For 14 films that contain gold I calculated the work function and mean nearest-neighbour distance with PBE, using VASP 6.6.1. The results are in the table.

| crystal | crystal structure | film | work function (eV) | mean nearest-neighbour distance (Å) |
|---|---|---|---|---|
| AgAuPt2(0001) | – | 7 Å, Pt at the surface | 5.7 | 2.864 |
| LiAuO(100) | I4/mmm | 4.6 Å | 5.3 | 1.942 |
| Au3Pd(100) | C2/m | 14.1 Å | 5.2 | 2.860 |
| GaAuAsP(11-20) | R3m | 3.9 Å | 5.1 | 2.354 |
| AgAu4(10-11) | R-3m | 10.1 Å | 5.0 | 2.854 |
| Ta2Au(001) | – | 10 Å, Au at the surface | 5.0 | 2.843 |
| CdAu3(111) | Cu3Au type | 7.3 Å | 4.8 | 2.969 |
| CuAgAuPt3(100) | – | 9 Å, Ag at the surface | 4.8 | 2.690 |
| ZnGa2Au3(001) | – | 10 Å, Zn at the surface | 4.3 | 2.621 |
| GaAu(010) | Pnma | 7.5 Å | 4.3 | 2.614 |
| LuAuSn(110) | half-Heusler | 9.4 Å | 3.9 | 2.847 |
| SrAuSi3(100) | I4mm | 6.7 Å | 3.9 | 2.654 |
| Na2AuPd2(100) | – | 7 Å, Pd at the surface | 3.9 | 2.779 |
| CsNaAu2(110) | P4/mmm | 8.3 Å | 2.9 | 3.165 |

In this table the mean nearest-neighbour distance and the work function showed no clear relation. In terms of mean nearest-neighbour distance, CsNaAu2(110) was at the top with 3.165 Å and LiAuO(100) at the bottom with 1.942 Å.